## How crystals that contain magnesium compare in band gaps

Calculations with BLYP in SIESTA 5.4.2 supply the band gaps of 7 crystals that contain magnesium, which the following table sets side by side. All calculations start from crystal structures that PBEsol has already relaxed. We take the mean atomic mass straight from each formula rather than from the calculations. With BLYP, band gaps typically turn out smaller than those found by measurement.

```
crystal     structure  band gap (eV)  mean atomic mass (u)
Mg2SiO4         P-3m1          4.948                 20.10
BaMgZrHfO6       Pmmm          2.134                 52.73
MgAl2           P-3m1          0.000                 26.09
MgPb6Se7         R-3m          0.446                130.02
Ca2MgNiO6      P4/mmm          0.000                 25.91
Mg5CdSb4        P-42m          0.000                 72.10
MgZn3O4          P3m1          1.497                 35.56
```

Split the table in two: 4 crystals contain oxygen and average a band gap of 2.145 eV, and the remaining ones average 0.149 eV. Knowing the mean atomic mass of a crystal here tells us little about its band gap.